Calculated change in volume per atom and maximum gap near the Fermi level for point defects in crystals that contain sulfur

The table lists change in volume per atom and maximum gap near the Fermi level for 7 point defects in crystals that contain sulfur. All values were calculated with rVV10 in VASP.

```
crystal    crystal structure                      defect  change in volume (%)  max. gap near the Fermi level (eV)
PtSnS4                 P-3m1  Sb-doped, cell of 24 atoms                   2.5                               0.577
Ge4SnTe4S                R3m  Bi-doped, cell of 30 atoms                   0.5                               0.455
Sb2S3                   Pnma  Pb-doped, cell of 40 atoms                   0.1                               1.160
SnS2                  P6_3mc                    12.5% Se                  −0.9                               0.864
HfS2               CdI2 type  Gd-doped, cell of 27 atoms                   1.1                               1.049
S                     P3_221  Co-doped, cell of 27 atoms                  −1.5                               0.434
GaS                     R-3m                    12.5% Al                  −0.1                               1.087
```

In this set, the change in volume per atom does not follow the maximum gap near the Fermi level in any clear way. No crystal here exceeds Sb-doped PtSnS4 in change in volume per atom, at 2.5 %. None falls below Co-doped S, at −1.5 %.